Calculated density of states near the Fermi level and lattice parameter a of crystals with the rock-salt structure

Using SIESTA 5.4.2 and vdW-DF-cx, we calculated the density of states near the Fermi level and lattice parameter a for 9 crystals with the rock-salt structure, and the table shows the results. The mean atomic mass is simply worked out from the formula, not calculated like the other properties.

```
crystal,mean atomic mass (u),DOS within 0.2 eV of the Fermi level (states/eV per atom),a (Å)
TiC,30,0.15,4.313
LuBi,192,0.15,6.155
TaC,96,0.31,4.455
ZrN,53,0.33,4.572
NbC,52,0.37,4.466
YSe,84,0.49,5.725
CuSe,71,0.54,5.149
LaS,85,0.55,5.849
VC,31,0.55,4.138
```

Sorting the crystals by density of states near the Fermi level does not bring any clear order to their mean atomic masses. Down the group, the density of states near the Fermi level drops steadily: VC 0.55 states/eV per atom, NbC 0.37 states/eV per atom, TaC 0.31 states/eV per atom.